## Mean nearest-neighbour distance and surface energy of films that contain indium

For 10 films that contain indium we calculated the mean nearest-neighbour distance and surface energy with MACE-MPA-0 in MACE, and the table collects those values.

| crystal | crystal structure | film | mean nearest-neighbour distance (Å) | surface energy (J/m²) |
|---|---|---|---|---|
| AlGaIn2Sb4(11-20) | P3m1 | 4.5 Å | 2.71 | 0.3 |
| SrAl2InSb(11-20) | P3m1 | 9.0 Å | 2.89 | 0.4 |
| InSb(110) | zinc blende | 7.0 Å | 2.83 | 0.4 |
| In3AsPN(11-20) | P3m1 | 6.0 Å | 2.35 | 0.4 |
| InPdSn(11-20) | P3m1 | 6.8 Å | 2.68 | 0.5 |
| Ga5InP6(010) | Cm | 11.7 Å | 2.38 | 0.7 |
| AlInO3(10-10) | P6_3/mmc | 11.3 Å | 1.93 | 0.9 |
| NbInO4(001) | P2/c | 5.1 Å | 1.94 | 1.0 |
| InN(10-10) | wurtzite | 12.4 Å | 2.15 | 1.3 |
| Sc2AlIn2N5(100) | C2/m | 9.1 Å | 2.12 | 1.9 |

Among these crystals, SrAl2InSb(11-20) has the largest mean nearest-neighbour distance, 2.89 Å, while AlInO3(10-10) has the smallest, 1.93 Å. If you sort by mean nearest-neighbour distance, the surface energy mostly goes down, so a larger mean nearest-neighbour distance tends to come with a lower surface energy. Not every crystal fits, though. SrAl2InSb(11-20) has a mean nearest-neighbour distance of 2.89 Å against 2.71 Å for AlGaIn2Sb4(11-20), but its surface energy, at 0.4 J/m², is higher than the 0.3 J/m² of AlGaIn2Sb4(11-20).